# Calculated net spin moment per atom and density of states near the Fermi level for single layers

Using GPAW 26.7.0 with LDA, the net spin moment per atom and density of states near the Fermi level were calculated for 8 single layers. The table shows the results. Before these calculations, the structures had been relaxed with another method, PBE+D3(BJ).

```
crystal  net moment per atom (μB)  DOS within 0.2 eV of the Fermi level (states/eV per atom)
Fe2AsCl                       1.2                                                      0.421
VSnS4                         0.1                                                      0.477
TiPS3                         0.1                                                      0.603
FeCoO4                        0.5                                                      0.683
VSe2                          0.0                                                      0.844
VTe2                          0.1                                                      0.856
VAsBr                         0.2                                                      0.963
VCl3                          0.5                                                      1.010
```

Comparing the net spin moment per atom with the density of states near the Fermi level does not reveal any clear pattern here.